# Calculated band gap, lattice parameter a and Young's modulus for crystals of space group P-42m

We calculated band gap, lattice parameter a and Young's modulus for 9 crystals of space group P-42m. The runs used r2SCAN in the unnamed plane-wave code. Results are in the table.

```json
[
  {"crystal": "Al2CdTe4", "band gap (eV)": 1.91, "a (Å)": 6.003, "Young's modulus (GPa)": 45},
  {"crystal": "Al2HgTe4", "band gap (eV)": 1.12, "a (Å)": 5.999, "Young's modulus (GPa)": 44},
  {"crystal": "Zn2CdSb2P4", "band gap (eV)": 0.00, "a (Å)": 5.959, "Young's modulus (GPa)": 23},
  {"crystal": "Al4SbAs2P", "band gap (eV)": 0.98, "a (Å)": 5.754, "Young's modulus (GPa)": 107},
  {"crystal": "Ga4SbAs2P", "band gap (eV)": 0.54, "a (Å)": 5.734, "Young's modulus (GPa)": 112},
  {"crystal": "LiCuS", "band gap (eV)": 1.10, "a (Å)": 5.534, "Young's modulus (GPa)": 94},
  {"crystal": "FeCu3Se2S2", "band gap (eV)": 0.00, "a (Å)": 5.416, "Young's modulus (GPa)": 52},
  {"crystal": "ScAlIn2N4", "band gap (eV)": 1.81, "a (Å)": 4.834, "Young's modulus (GPa)": 165},
  {"crystal": "ScAlGa2N4", "band gap (eV)": 3.00, "a (Å)": 4.583, "Young's modulus (GPa)": 212}
]
```

Crystals with a larger lattice parameter a mostly have a lower Young's modulus. Al2CdTe4 and Zn2CdSb2P4 go against this. Al2CdTe4 has the larger lattice parameter a (6.003 Å against 5.959 Å), yet its Young's modulus is higher: 45 GPa against 23 GPa. Compare also Al4SbAs2P with FeCu3Se2S2. The lattice parameter a is larger for Al4SbAs2P (5.754 Å) than for FeCu3Se2S2 (5.416 Å). The Young's modulus does not follow. It is higher for Al4SbAs2P (107 GPa) than for FeCu3Se2S2 (52 GPa). The Young's modulus of ScAlGa2N4 is the highest in the set (212 GPa). The Young's modulus of Zn2CdSb2P4 is the lowest (23 GPa).